Calculated maximum gap near the Fermi level and substitution energy of point defects in crystals that contain silicon

The table lists the maximum gap near the Fermi level and substitution energy of 15 point defects in crystals that contain silicon, calculated with PBE in Quantum ESPRESSO 7.5.

```
crystal    crystal structure                                                               defect  max. gap near the Fermi level (eV)  substitution energy (eV)
Li4SiO4                  P-1                                            N-doped, cell of 36 atoms                                3.38                     5.505
SiO2                      C2                                            N-doped, cell of 24 atoms                                3.68                     5.136
Si2N2O                Cmc2_1                                            S-doped, cell of 40 atoms                                2.86                     4.900
Y3SiBrN4               P-43m                                           In-doped, cell of 36 atoms                                1.58                     3.924
Zn2SiO4                I-42d                                           Ag-doped, cell of 28 atoms                                1.84                     3.821
ZrSiO4                 I-4m2  Ta-doped, −3.6% biaxial strain in the (001) plane, cell of 30 atoms                                3.03                     3.070
Zr2SiSnO8              I-4m2                                           Al-doped, cell of 48 atoms                                3.27                     2.291
HfSi2SnO8              I-4m2                                           Ge-doped, cell of 48 atoms                                2.15                     1.728
Si3Ge                   R-3m                                           Sb-doped, cell of 32 atoms                                0.48                     1.031
Si3GeO8                 Cmmm                                           Al-doped, cell of 24 atoms                                3.60                     0.792
Si5Ge                  P-3m1                                           Al-doped, cell of 48 atoms                                0.30                     0.750
Si4Ge                    R3m                                           Al-doped, cell of 30 atoms                                0.46                     0.676
Si7Ge5                    Cm                                           Ga-doped, cell of 24 atoms                                0.39                     0.467
Si5Ge3                    Cm                                           Ga-doped, cell of 32 atoms                                0.54                     0.447
SiSnC2                 I-42d                                           Ga-doped, cell of 32 atoms                                1.38                     0.294
```

As a tendency, the substitution energy is higher where the maximum gap near the Fermi level is larger. Al-doped Si3GeO8 breaks this tendency: its maximum gap near the Fermi level is larger than that of In-doped Y3SiBrN4 (3.60 eV against 1.58 eV), yet its substitution energy is lower (0.792 eV against 3.924 eV). N-doped Li4SiO4 has the highest substitution energy in the table, 5.505 eV. Ga-doped SiSnC2 has the lowest substitution energy, 0.294 eV.

Each defect is neutral, and its energy is taken for atoms exchanged with the pure elements.